Results for films with (110) faces that contain ruthenium, work function, surface energy and mean nearest-neighbour distance

For 11 films with (110) faces that contain ruthenium, the work function, surface energy and mean nearest-neighbour distance were computed with PBE in GPAW 26.7.0. The table shows them.

```
crystal,crystal structure,film,work function (eV),surface energy (J/m²),mean nearest-neighbour distance (Å)
Al3NiRu(110),I4mm,6.5 Å,4.6,1.5,2.502
Hf2NiRu(110),Heusler,9.1 Å,4.0,1.7,2.693
LiGa2Ru(110),Heusler,4.3 Å,3.8,0.9,2.563
FeRu(110),CsCl type,4.2 Å,4.7,2.2,2.526
Al2Ru(110),I4/mmm,17.8 Å,4.4,1.7,2.577
TaAlCoRu(110),P4mm,6.6 Å,4.7,2.0,2.546
RuOsAs4(110),P2/m,10.6 Å,4.8,1.3,2.426
TiAlAgRu(110),F-43m,8.9 Å,4.4,1.5,2.562
TiRu(110),CsCl type,8.7 Å,4.6,2.5,2.605
NbAlRu2(110),Heusler,8.7 Å,4.5,2.5,2.598
Al2CuRu(110),P4/mmm,8.7 Å,4.7,1.6,2.558
```

On the whole, the work function is smaller where the mean nearest-neighbour distance is larger. Not every pair follows the tendency. TiRu(110) has a larger mean nearest-neighbour distance than LiGa2Ru(110) (2.605 Å against 2.563 Å), yet its work function of 4.6 eV is larger than the 3.8 eV of LiGa2Ru(110). LiGa2Ru(110) and Al2CuRu(110) have nearly the same mean nearest-neighbour distance (2.563 Å and 2.558 Å) but clearly different work functions (3.8 eV and 4.7 eV). The work function ranges from 3.8 eV for LiGa2Ru(110) to 4.8 eV for RuOsAs4(110).